# Data set of density, product of resistivity and mean free path and electron mean free path at 300 K for crystals that contain ruthenium

Here you will find calculated values of the density, product of resistivity and mean free path and electron mean free path at 300 K for 17 crystals that contain ruthenium. The calculations were done with PBEsol in the unnamed plane-wave code.

```
crystal   structure  density (g/cm³)  resistivity × mean free path (×10⁻¹⁶ Ω m²)  electron mean free path at 300 K (nm)
AgRh2Ru        P3m1           12.085                                         6.4                                    3.9
TiTaRu2     Heusler           12.068                                         9.4                                    4.2
Ti3AlRu2     P4/mmm            7.047                                        17.9                                    4.7
AlRu           P3m1            7.518                                        13.0                                    4.7
RhRu           P3m1           12.600                                         5.0                                    6.3
Pt3Ru        P4/mmm           19.528                                         5.3                                    6.5
IrRu        WC type           17.786                                         5.0                                    7.0
PtRu5           R32           14.281                                         7.5                                    7.0
AlRu5         P-6m2           10.987                                         7.5                                    7.1
RhRu5         P-6m2           12.604                                         5.0                                    7.3
IrRu5         P-6m2           14.362                                         5.0                                    8.1
RuMoGe        P-6m2           10.448                                        13.4                                   10.8
CuPtIrRu       P4mm           16.972                                         7.8                                   12.0
Nb3Ru         Fm-3m            9.698                                         9.5                                   12.4
Al3NiRu2       Cmmm            7.435                                        15.1                                   29.6
Al3Rh2Ru     P4/mmm            8.176                                        15.5                                   36.4
Al2RhRu     Heusler            8.176                                        10.9                                   39.8
```

Averaged over the 6 crystals that contain aluminium, the product of resistivity and mean free path is 13.3 ×10⁻¹⁶ Ω m². For the remaining crystals the mean is 7.2 ×10⁻¹⁶ Ω m². As a general tendency, the product of resistivity and mean free path is smaller where the density is higher. Compare CuPtIrRu with RhRu. Although CuPtIrRu has the higher density (16.972 g/cm³, against 12.600 g/cm³ for RhRu), its product of resistivity and mean free path of 7.8 ×10⁻¹⁶ Ω m² is larger than the 5.0 ×10⁻¹⁶ Ω m² of RhRu.